Calculated minimum optical phonon frequency, mean nearest-neighbour distance and density of crystals that contain lanthanum

I calculated the minimum optical phonon frequency, mean nearest-neighbour distance and density of 8 crystals that contain lanthanum with MACE-MPA-0+D3(BJ), running MACE, and set out the values in the table below.

| crystal | min. optical phonon at Γ (cm⁻¹) | mean nearest-neighbour distance (Å) | density (g/cm³) |
|---|---|---|---|
| LaGaBi2O6 (R3) | 96.64 | 2.1321 | 8.06 |
| La3Sc2N5 (C2/m) | -174.96 | 2.3371 | 6.28 |
| La4Te3N2 (Pnnm) | 20.48 | 2.6717 | 6.11 |
| LaScO3 (P-3m1) | 73.88 | 2.2316 | 5.66 |
| LaScAl2O6 (R3) | 153.72 | 1.9661 | 5.30 |
| LaNb2AlO8 (C2) | 88.37 | 1.9293 | 5.05 |
| LaYAl2O6 (P-3m1) | 99.24 | 1.9496 | 4.97 |
| La2SiGeO7 (Cm) | 52.48 | 1.8172 | 4.86 |

The highest density in the table belongs to LaGaBi2O6 and the lowest to La2SiGeO7. By and large, density and mean nearest-neighbour distance move in the same direction in this table.

I note an exception in LaGaBi2O6 and La4Te3N2. Although LaGaBi2O6 has a higher density (8.06 g/cm³) than La4Te3N2 (6.11 g/cm³), its mean nearest-neighbour distance of 2.1321 Å is smaller than the 2.6717 Å found for La4Te3N2. The 3 crystals that contain aluminium have a mean density of 5.11 g/cm³, the others one of 6.19 g/cm³. In the table of phonon frequencies, a negative entry stands for an imaginary frequency. Where one appears, I take it to mean that the structure is not stable in this form.